Calculated values of density, Young's modulus, longitudinal speed of sound and Debye temperature for 7 crystals that contain beryllium follow. All runs used MACE-MPA-0+D3(BJ) in MACE 0.3.16. These results do not establish that each crystal can be made, and some of them exist only on paper.

| crystal | structure | density (g/cm³) | Young's modulus (GPa) | longitudinal speed of sound (km/s) | elastic Debye temperature (K) |
|---|---|---|---|---|---|
| ZnBeHgTe3 | Cm | 6.470 | 54 | 3.518 | 194.3 |
| Zn3Be2HgS6 | P3m1 | 4.525 | 78 | 5.123 | 321.5 |
| BeSnS2 | Cm | 4.008 | 52 | 4.077 | 276.1 |
| Be2SiGeAs2P2 | P1 | 3.858 | 126 | 6.448 | 453.9 |
| Mg2ZnBe2O5 | Imm2 | 3.652 | 162 | 7.770 | 644.3 |
| Be2SiGeAsP3 | P1 | 3.468 | 130 | 6.892 | 493.8 |
| Mg3Be2O5 | Imm2 | 2.948 | 148 | 8.206 | 687.5 |

ZnBeHgTe3 has the highest density in the table (6.470 g/cm³), and Mg3Be2O5 has the lowest (2.948 g/cm³). Where the Debye temperature is higher, the density is mostly lower. Compare Zn3Be2HgS6 and BeSnS2: the Debye temperature is 321.5 K against 276.1 K, the density 4.525 g/cm³ against 4.008 g/cm³, so Zn3Be2HgS6 combines a higher Debye temperature with a density that is higher. Averaged over the 3 crystals that contain zinc, the density is 4.882 g/cm³. The remaining crystals average 3.571 g/cm³.